**Calculated volume per atom, formation energy and density of crystals that contain antimony**

Below are 13 crystals that contain antimony with their volume per atom, formation energy and density. We computed them with PBEsol, using Quantum ESPRESSO.

| crystal | structure | volume per atom (Å³) | formation energy (eV/atom) | density (g/cm³) |
|---|---|---|---|---|
| NaSbO3 | Cmcm | 11.6 | -1.554 | 5.5 |
| Al3Ga3SbN5 | Cm | 13.3 | -0.523 | 5.0 |
| AlGa3SbN3 | P3m1 | 14.8 | -0.360 | 5.6 |
| Ga3SbN2 | R3 | 17.5 | -0.041 | 5.7 |
| Ga8SbAs2P5 | R3m | 21.7 | -0.310 | 4.7 |
| Ga4SbAs2P | Cm | 23.4 | -0.252 | 5.2 |
| Ga4Sb3P | P-43m | 26.1 | -0.148 | 5.4 |
| HgSiSbAs | I2_12_12_1 | 26.8 | 0.094 | 6.6 |
| Al4GaSb5 | Imm2 | 29.0 | -0.122 | 4.5 |
| GaIn5Sb3AsP2 | Pm | 29.3 | -0.100 | 5.4 |
| GaIn2Sb3 | Imm2 | 32.4 | -0.085 | 5.7 |
| Ca4GaSb | R-3m | 32.5 | -0.587 | 3.0 |
| BiSb | zinc blende | 43.5 | 0.318 | 6.3 |

Of all crystals here, HgSiSbAs has the highest density (6.6 g/cm³) and Ca4GaSb the lowest density (3.0 g/cm³). The formation energy and the density mostly go together: a higher formation energy usually means a higher density. Compare Al4GaSb5 and NaSbO3. Al4GaSb5 has a higher formation energy (-0.122 eV/atom, against -1.554 eV/atom for NaSbO3), but a lower density (4.5 g/cm³, against 5.5 g/cm³). Crystals that contain gallium (10 of them) average 5.0 g/cm³ in density, the rest 6.1 g/cm³.